# Crystals of space group F-43m: calculated Fermi velocity, elastic constant C11, density of states near the Fermi level and elastic constant C12

This table collects the calculated Fermi velocity, elastic constant C11, density of states near the Fermi level and elastic constant C12 of 7 crystals of space group F-43m. SIESTA serves for all calculations, which use vdW-DF-cx.

| crystal | mean Fermi velocity (×10⁵ m/s) | C11 (GPa) | DOS within 0.2 eV of the Fermi level (states/eV per atom) | C12 (GPa) |
|---|---|---|---|---|
| Li2InNi | 6.62 | 81 | 0.5 | 53.13 |
| LiMgAuSn | 8.38 | 72 | 0.2 | 63.89 |
| Li2InPt | 8.73 | 90 | 0.4 | 72.83 |
| Li2InPd | 8.81 | 75 | 0.4 | 59.36 |
| LiMgPtSn | 9.68 | 115 | 0.3 | 74.96 |
| LiMgPdSn | 9.77 | 99 | 0.3 | 63.16 |
| Li2InAg | 10.30 | 61 | 0.3 | 45.83 |

With 115 GPa, LiMgPtSn reaches the highest elastic constant C11 of the set. Li2InAg marks the other end with 61 GPa. The elastic constant C12 and the elastic constant C11 follow a common trend: where the elastic constant C12 is higher, the elastic constant C11 is usually higher too. LiMgAuSn and Li2InNi illustrate a departure: the elastic constant C12 is 63.89 GPa for LiMgAuSn and 53.13 GPa for Li2InNi, but the elastic constant C11 of LiMgAuSn (72 GPa) is lower than that of Li2InNi (81 GPa). The elastic constant C11 follows no steady direction through Li2InNi 81 GPa, Li2InPd 75 GPa, Li2InPt 90 GPa, although only a single element descends its group. For the 4 entries that contain indium, the average elastic constant C11 comes to 77 GPa, while the remaining entries average 95 GPa.